This page collects the mean nearest-neighbour distance, density of states near the Fermi level and formation energy of 14 crystals that contain strontium, as calculated with PBEsol in VASP 6.6.1. Unlike the other columns, the mean atomic mass comes straight from the formula rather than from the calculations.

```
crystal,mean nearest-neighbour distance (Å),DOS within 0.2 eV of the Fermi level (states/eV per atom),mean atomic mass (u),formation energy (eV/atom)
Sr2Hg (I4/mmm),3.37,0.787,125.28,-0.422
SrAlSn (P-6m2),2.93,0.382,77.77,-0.442
Ba2SrPt3Sb3 (R32),2.91,0.573,145.87,-0.924
SrPtSn3 (I4mm),2.80,0.330,127.77,-0.652
SrTiZn4Sb4 (P2/m),2.76,0.469,88.40,-0.205
SrSn2P2 (P-3m1),2.75,0.479,77.40,-0.317
SrZn2Ag2 (I4/mmm),2.73,0.454,86.82,-0.190
SrCu2Ge2 (I4/mmm),2.61,0.313,71.99,-0.407
SrNiCuAs2 (I-4m2),2.57,0.379,71.94,-0.611
SrYIr4C4 (F222),2.16,0.441,99.34,0.114
Sr2TiNbO6 (Fm-3m),2.14,0.203,41.20,-3.153
SrRu2PbO6 (Fm-3m),2.12,0.509,59.30,-1.451
SrNbRu2O6 (Fm-3m),2.09,0.854,47.87,-1.196
Sr2FeRuO6 (P4/mmm),2.08,0.453,42.81,-2.014
```

The density of states near the Fermi level is highest for SrNbRu2O6 and lowest for Sr2TiNbO6, at 0.854 states/eV per atom and 0.203 states/eV per atom respectively. Set against each other, the density of states near the Fermi level and the mean atomic mass of these crystals show no clear connection.